**Mean nearest-neighbour distance, density and lattice thermal conductivity at 300 K for crystals that contain boron**

The values in the table are not measured but calculated: mean nearest-neighbour distance, density and lattice thermal conductivity at 300 K for 13 crystals that contain boron, obtained with PET-OMat-S in UPET.

| crystal | mean nearest-neighbour distance (Å) | density (g/cm³) | lattice thermal conductivity at 300 K (W/(m K)) |
|---|---|---|---|
| BSb (zinc blende) | 2.2837 | 6.003 | 345.0 |
| B3SbP2 (I-4m2) | 2.0388 | 4.349 | 143.9 |
| B4PN3 (P-43m) | 1.6680 | 3.270 | 125.8 |
| B2BiAs (P-4m2) | 2.1959 | 7.331 | 121.3 |
| AlBP2 (R3m) | 2.0872 | 2.561 | 59.4 |
| AlBAs2 (R3m) | 2.1988 | 4.158 | 53.5 |
| Al2BN3 (I-4m2) | 1.7738 | 3.289 | 38.4 |
| Ga3B2P5 (R3m) | 2.1450 | 3.768 | 26.8 |
| Al3BAsP3 (Pmm2) | 2.2794 | 2.839 | 22.6 |
| AlGaBAs3 (P3m1) | 2.2884 | 4.510 | 20.1 |
| LuBO3 (R-3c) | 1.5578 | 6.856 | 8.2 |
| GaInBP3 (P3m1) | 2.2117 | 4.120 | 7.2 |
| CuBSe2 (I-42d) | 2.1749 | 5.600 | 5.0 |

In this table, the lattice thermal conductivity at 300 K and the mean nearest-neighbour distance show no clear relation.